Using PBEsol as implemented in the unnamed plane-wave code, we computed the width of the top valence band, density, volume per atom and minimum direct gap of 8 crystals of space group Cmcm. The table below summarizes these values.

```
crystal  top valence band width (eV)  density (g/cm³)  volume per atom (Å³)  minimum direct gap (eV)
C                               3.69              3.3                   6.1                     3.51
TiAl2O5                         0.65              3.7                  10.2                     3.30
Ga2O3                           0.88              6.7                   9.2                     1.53
TlSnI3                          0.80              6.1                  38.4                     1.49
WO3                             1.45              6.9                  13.9                     1.43
Rb2PdP2                         0.61              4.0                  28.0                     1.07
Ag2S                            1.48              7.1                  19.4                     0.95
Si                              1.97              2.2                  21.6                     0.49
```

The largest minimum direct gap in the table belongs to C (3.51 eV), and the smallest belongs to Si (0.49 eV). As a rule, though not without exceptions, a larger minimum direct gap goes along with a smaller volume per atom in this set. The trend does not hold for TlSnI3 and Ag2S. Although the minimum direct gap of TlSnI3, 1.49 eV, is larger than that of Ag2S, 0.95 eV, its volume per atom is larger, at 38.4 Å³ against 19.4 Å³.